# Calculated band gap, effective hole mass and effective electron mass for crystals that contain magnesium

mBJ calculations in VASP supply the band gap, effective hole mass and effective electron mass for the 15 crystals that contain magnesium of this table. Structural relaxation preceded these calculations and used PBEsol. The mean atomic mass is not a calculated result but follows from the formula.

| crystal | band gap (eV) | hole mass (mₑ) | electron mass (mₑ) | mean atomic mass (u) |
|---|---|---|---|---|
| Mg8GeSn3 (Pm-3m) | 0.3 | 0.19 | 0.21 | 52 |
| MgHg4S5 (I-4m2) | 1.2 | 0.41 | 0.17 | 99 |
| CaMg2Sb2 (P-3m1) | 1.2 | 0.27 | 0.34 | 66 |
| BaMg2Sb2 (P-3m1) | 1.3 | 0.30 | 0.37 | 86 |
| MgCdSn2O4 (Pm) | 1.4 | 1.72 | 0.52 | 55 |
| Mg4TeSe2S (P2/m) | 1.7 | 0.41 | 0.31 | 52 |
| MgCdHgS3 (P3m1) | 1.9 | 0.59 | 0.24 | 72 |
| Lu4MgHgS8 (F-43m) | 2.1 | 0.66 | 0.29 | 84 |
| MgCdO2 (P-4m2) | 2.8 | 1.31 | 0.39 | 42 |
| MgZnSe2 (P-4m2) | 3.3 | 0.54 | 0.23 | 62 |
| MgSe2O5 (C2/c) | 4.3 | 2.06 | 2.06 | 33 |
| Mg2CdC3N6 (C2/m) | 4.3 | 1.20 | 1.10 | 23 |
| KMgH3 (cubic perovskite) | 4.9 | 1.12 | 0.45 | 13 |
| MgSiN2 (Pna2_1) | 5.5 | 1.70 | 0.39 | 20 |
| Mg2SiGeO6 (R3) | 6.6 | 2.62 | 0.49 | 25 |

The effective hole mass and the effective electron mass mostly rise together across the table. One exception is MgCdHgS3. It has a larger effective hole mass than BaMg2Sb2, 0.59 mₑ against 0.30 mₑ, but a smaller effective electron mass, 0.24 mₑ against 0.37 mₑ. The effective electron mass ranges from 0.17 mₑ for MgHg4S5 to 2.06 mₑ for MgSe2O5.